# Crystals of 5 elements: calculated mean nearest-neighbour distance, density and band gap

We calculated mean nearest-neighbour distance, density and band gap for 11 crystals of 5 elements. The method was LDA, and the program was GPAW 26.7.0. The formula of each crystal fixes its mean atomic mass. The calculations play no part in it.

| crystal | mean nearest-neighbour distance (Å) | density (g/cm³) | mean atomic mass (u) | band gap (eV) |
|---|---|---|---|---|
| ZnHg3TeSe2S (Amm2) | 2.53 | 7.662 | 123.1 | 0.0 |
| Sn2Pb2TeSe2S (P4/mmm) | 2.93 | 7.430 | 121.2 | 0.0 |
| Ti2MnAl2FePd2 (P-4m2) | 2.56 | 7.564 | 59.2 | 0.0 |
| Ti4TaNbAl9Mo (Pmmm) | 2.75 | 5.455 | 50.3 | 0.0 |
| Sn2Pb2Te2SeS (P4/mmm) | 3.02 | 7.426 | 127.3 | 0.0 |
| AlGaIn2As2P2 (Fmm2) | 2.43 | 4.776 | 67.3 | 0.7 |
| KBaZrNbO6 (F-43m) | 2.16 | 5.723 | 45.7 | 2.3 |
| SrHfTiPbO6 (I-4) | 2.08 | 8.252 | 61.7 | 2.5 |
| SrLaTiAlO6 (F-43m) | 2.04 | 6.010 | 39.7 | 2.9 |
| BaSrZrSnO6 (Pmmm) | 2.20 | 6.499 | 53.1 | 3.9 |
| BaSrZrSnO6 (F-43m) | 2.20 | 6.504 | 53.1 | 4.6 |

As a tendency, a larger band gap goes with a smaller mean nearest-neighbour distance. The tendency does not hold for BaSrZrSnO6 (F-43m) and SrHfTiPbO6. BaSrZrSnO6 (F-43m) has a larger band gap (4.6 eV vs. 2.5 eV). Its mean nearest-neighbour distance is nonetheless larger (2.20 Å vs. 2.08 Å). Averaged over the 5 crystals that contain oxygen, the band gap is 3.2 eV. The remaining crystals give 0.1 eV. With LDA, calculated band gaps tend to be smaller than measured ones.